Here we look at 8 films with (100) faces. Their density of states near the Fermi level and work function, given in the table, come from calculations with LDA carried out in VASP. The calculations were done on structures relaxed beforehand with a separate method, PBEsol.

```
crystal         crystal structure                     film  DOS within 0.2 eV of the Fermi level (states/eV per atom)  work function (eV)
Pt4SiGe(100)                 C2/m                   13.3 Å                                                       0.26                 5.3
PdSe2(100)                   Pa-3                    6.2 Å                                                       0.27                 5.3
CoNiSi4(100)                 Pmmn                    5.7 Å                                                       0.49                 5.1
TiTaRu2(100)                 Pmma                    8.8 Å                                                       0.62                 4.9
HfCoNiSi2(100)              I-4m2                    7.4 Å                                                       0.76                 4.7
WMoSi4(100)                  C2/m                    7.8 Å                                                       0.56                 4.6
MgInPb2(100)                    –  11 Å, In at the surface                                                       0.42                 4.2
Th3HfNi4(100)                   –  14 Å, Hf at the surface                                                       1.03                 3.5
```

There is a general tendency for the work function to be smaller in crystals whose density of states near the Fermi level is higher, even if not every pair follows it. TiTaRu2(100) and MgInPb2(100) go against this tendency. TiTaRu2(100) has the higher density of states near the Fermi level (0.62 states/eV per atom against 0.42 states/eV per atom), yet its work function is larger: 4.9 eV against 4.2 eV.

The density of states near the Fermi level is highest for Th3HfNi4(100), at 1.03 states/eV per atom, and lowest for Pt4SiGe(100), at 0.26 states/eV per atom. If we split the table, the 3 crystals that contain nickel come to a mean density of states near the Fermi level of 0.76 states/eV per atom, and the remaining ones to 0.43 states/eV per atom.